### Table of band gap and lattice parameter a for crystals of the 2H-MoS2 type

The band gap and lattice parameter a in this table come from PBEsol calculations in the unnamed code and cover 9 crystals of the 2H-MoS2 type. I took the mean atomic mass straight from the formula, not from the calculations.

| crystal | band gap (eV) | a (Å) | mean atomic mass (u) |
|---|---|---|---|
| HgI2 | 0.0 | 4.071 | 151 |
| MoS2 | 0.5 | 3.109 | 53 |
| GeS2 | 0.0 | 3.382 | 46 |
| SiSe2 | 0.0 | 3.440 | 62 |
| MoTe2 | 0.3 | 3.434 | 117 |
| PtSe2 | 0.0 | 3.505 | 118 |
| WS2 | 0.7 | 3.115 | 83 |
| MoSe2 | 0.5 | 3.228 | 85 |
| SiS2 | 0.0 | 3.179 | 31 |

Lattice parameter a ranges from 3.109 Å for MoS2 up to 4.071 Å for HgI2. Where the lattice parameter a is larger, the band gap is usually smaller. One exception is MoTe2: its lattice parameter a is larger than that of SiS2 (3.434 Å against 3.179 Å), yet its band gap is larger (0.3 eV against 0.0 eV). SiSe2 and MoTe2 have nearly the same lattice parameter a (3.440 Å and 3.434 Å), but clearly different band gaps (0.0 eV and 0.3 eV).